Point defects in crystals that contain oxygen: calculated maximum shift of a host atom and outward shift of the neighbours

The following table reports calculated values of the maximum shift of a host atom and outward shift of the neighbours for 9 point defects in crystals that contain oxygen, obtained at the r2SCAN+rVV10 level in VASP.

| crystal | crystal structure | defect | max. shift of a host atom (Å) | mean outward shift of neighbours (Å) |
|---|---|---|---|---|
| CdH2O2 | P-3m1 | O vacancy, cell of 29 atoms | 1.17 | -1.2 |
| NiH2O2 | P-3m1 | H vacancy, cell of 44 atoms | 0.45 | 0.0 |
| MgZn3O4 | P3m1 | Zn vacancy (site 6 of 6), cell of 47 atoms | 0.29 | 0.3 |
| SnO | P4/nmm | Sn vacancy, cell of 31 atoms | 0.20 | 0.2 |
| GeSnO2 | P4/nmm | Sn-on-Ge antisite, cell of 32 atoms | 0.07 | 0.1 |
| GeO | P4/nmm | O vacancy, cell of 31 atoms | 0.07 | -0.1 |
| CrClO | Pmmn | O vacancy, cell of 23 atoms | 0.06 | 0.0 |
| Hf2SiSnO8 | I-4m2 | Sn-on-Hf antisite (8-fold site), cell of 24 atoms | 0.05 | 0.0 |
| MgO | rock salt | O vacancy, cell of 31 atoms | 0.01 | 0.0 |

Of the crystals in the table, the Zn vacancy in MgZn3O4 has the largest outward shift of the neighbours, at 0.3 Å, while the O vacancy in CdH2O2 has the smallest, at -1.2 Å. Within this table, the outward shift of the neighbours and the maximum shift of a host atom show no clear relation to each other.